What follows are 12 crystals of space group Pmm2 with their Poisson's ratio and density. Every value comes from our own PET-MAD-S 1.6 calculations in UPET 0.3.1.

```json
[
  {"crystal": "Al4As3P", "Poisson's ratio": 0.252, "density (g/cm³)": 3.38},
  {"crystal": "GaBAsP", "Poisson's ratio": 0.209, "density (g/cm³)": 4.63},
  {"crystal": "AlGaAsN", "Poisson's ratio": 0.267, "density (g/cm³)": 4.80},
  {"crystal": "Al2GaInSb2As2", "Poisson's ratio": 0.273, "density (g/cm³)": 4.81},
  {"crystal": "Zn3CdTe3S", "Poisson's ratio": 0.300, "density (g/cm³)": 5.47},
  {"crystal": "GaInSbAs", "Poisson's ratio": 0.269, "density (g/cm³)": 5.53},
  {"crystal": "Be2Cd4Te5Se", "Poisson's ratio": 0.313, "density (g/cm³)": 5.55},
  {"crystal": "Cd4TeSe3", "Poisson's ratio": 0.352, "density (g/cm³)": 5.56},
  {"crystal": "MgCdHg2Se4", "Poisson's ratio": 0.364, "density (g/cm³)": 6.19},
  {"crystal": "Cd2Hg2SeS3", "Poisson's ratio": 0.385, "density (g/cm³)": 6.25},
  {"crystal": "TlCdAg2", "Poisson's ratio": 0.371, "density (g/cm³)": 10.74},
  {"crystal": "Ag3Au3Sn2", "Poisson's ratio": 0.412, "density (g/cm³)": 12.23}
]
```

On the whole, the density goes up as the Poisson's ratio goes up. Expect some exceptions. For Al4As3P and GaBAsP the rule breaks down. The Poisson's ratio is 0.252 for Al4As3P and 0.209 for GaBAsP, while the density is 3.38 g/cm³ for Al4As3P and 4.63 g/cm³ for GaBAsP, so the density of Al4As3P is lower. MgCdHg2Se4 and TlCdAg2 have nearly the same Poisson's ratio, 0.364 and 0.371, but clearly different values of the density, 6.19 g/cm³ and 10.74 g/cm³.